# A look at lattice parameter a and c-axis lattice thermal conductivity at 300 K in crystals of space group P3m1 that contain phosphorus

The following table brings together 7 crystals of space group P3m1 that contain phosphorus, with lattice parameter a and c-axis lattice thermal conductivity at 300 K for each, as calculated with PET-MAD-S 1.6+D3(BJ) in the program UPET.

```json
[
  {"crystal": "In6As5P", "a (Å)": 4.258, "c-axis lattice thermal conductivity at 300 K (W/(m K))": 20},
  {"crystal": "Al6As5P", "a (Å)": 3.965, "c-axis lattice thermal conductivity at 300 K (W/(m K))": 42},
  {"crystal": "Al2InP3", "a (Å)": 3.952, "c-axis lattice thermal conductivity at 300 K (W/(m K))": 20},
  {"crystal": "Ga6As5P", "a (Å)": 3.947, "c-axis lattice thermal conductivity at 300 K (W/(m K))": 23},
  {"crystal": "Al2GaP3", "a (Å)": 3.847, "c-axis lattice thermal conductivity at 300 K (W/(m K))": 39},
  {"crystal": "GaAlP2", "a (Å)": 3.836, "c-axis lattice thermal conductivity at 300 K (W/(m K))": 49},
  {"crystal": "AlBP2", "a (Å)": 3.485, "c-axis lattice thermal conductivity at 300 K (W/(m K))": 66}
]
```

- Of all the crystals listed, In6As5P has the largest lattice parameter a, namely 4.258 Å, and AlBP2 the smallest, namely 3.485 Å.
- In most cases, the crystals with the larger lattice parameter a turn out to be the ones with the lower c-axis lattice thermal conductivity at 300 K.
- The trend does not always hold. Al6As5P has a larger lattice parameter a than Ga6As5P (3.965 Å against 3.947 Å), yet its c-axis lattice thermal conductivity at 300 K is higher: 42 W/(m K) compared with 23 W/(m K).